# Progress table: maximum zone-centre phonon frequency without LO shift, minimum optical phonon frequency and density of states near the Fermi level of crystals of three elements

Below are the maximum zone-centre phonon frequency without LO shift, minimum optical phonon frequency and density of states near the Fermi level for 9 crystals of three elements. I obtained every value from PBE calculations run in the unnamed code.

| crystal | max. phonon at Γ, no LO shift (cm⁻¹) | min. optical phonon at Γ (cm⁻¹) | DOS within 0.2 eV of the Fermi level (states/eV per atom) |
|---|---|---|---|
| TaSnS2 (P6_3/mmc) | 376.95 | 18 | 0.33 |
| Si5Sn2Pb (Cm) | 402.02 | 43 | 0.07 |
| Pd2SiGe (Pmc2_1) | 332.89 | 85 | 0.25 |
| PdPtSn2 (P-3m1) | 196.40 | 85 | 0.44 |
| Ta2AsP (Imm2) | 375.22 | 127 | 0.14 |
| BaMoO3 (cubic perovskite) | 511.67 | 132 | 0.40 |
| CoRuSi4 (P4/mmm) | 370.04 | 134 | 0.44 |
| Li2NbF6 (P-31m) | 569.10 | 161 | 1.09 |
| TiCr2Mo (Heusler) | 304.08 | 233 | 1.02 |

I find the highest density of states near the Fermi level for Li2NbF6, at 1.09 states/eV per atom, and the lowest density of states near the Fermi level for Si5Sn2Pb, at 0.07 states/eV per atom. On the whole, a higher minimum optical phonon frequency is mostly found in the crystals whose density of states near the Fermi level is higher. I note an exception in TaSnS2 compared with Ta2AsP: its density of states near the Fermi level is higher (0.33 states/eV per atom versus 0.14 states/eV per atom), while its minimum optical phonon frequency is lower (18 cm⁻¹ versus 127 cm⁻¹). Averaged over the 3 crystals that contain silicon, the density of states near the Fermi level is 0.25 states/eV per atom. For the rest it is 0.57 states/eV per atom.